### The calculated Young's modulus, elastic constant C33 and transverse speed of sound of a set of crystals that contain scandium

What follows is a set of 8 crystals that contain scandium, with the Young's modulus, elastic constant C33 and transverse speed of sound of each worked out by calculation with MACE-MPA-0 in MACE.

```
crystal             Young's modulus (GPa)  C33 (GPa)  transverse speed of sound (km/s)
Sc2CdSi2O8 (P-3c1)                   62.7     109.72                             2.603
YSc2Al2As5 (R3m)                     95.1     142.62                             2.729
Sc2Ga3In3O12 (R3)                   175.4     227.45                             3.345
Sc2AlGaN4 (I-4)                     130.6     178.85                             3.518
ScGa2InO6 (P-3m1)                   194.4     239.12                             3.642
Sc3Zn2GaO8 (R-3m)                   183.6     267.22                             3.897
ScTaSi2O8 (I-4m2)                   248.0     456.51                             4.253
Sc2AlGa2N5 (R-3m)                   288.9     457.54                             4.609
```

Where the transverse speed of sound is higher, the elastic constant C33 is usually higher as well. The comparison of Sc2AlGaN4 with Sc2Ga3In3O12 goes against the trend. With 3.518 km/s to 3.345 km/s, Sc2AlGaN4 has the higher transverse speed of sound, but with 178.85 GPa to 227.45 GPa, its elastic constant C33 is the lower of the two.

Sc2AlGa2N5 has the highest transverse speed of sound in the table, 4.609 km/s, and Sc2CdSi2O8 the lowest transverse speed of sound, 2.603 km/s. Averaged over the 5 crystals that contain gallium, the transverse speed of sound is 3.802 km/s. For the others, it is 3.195 km/s.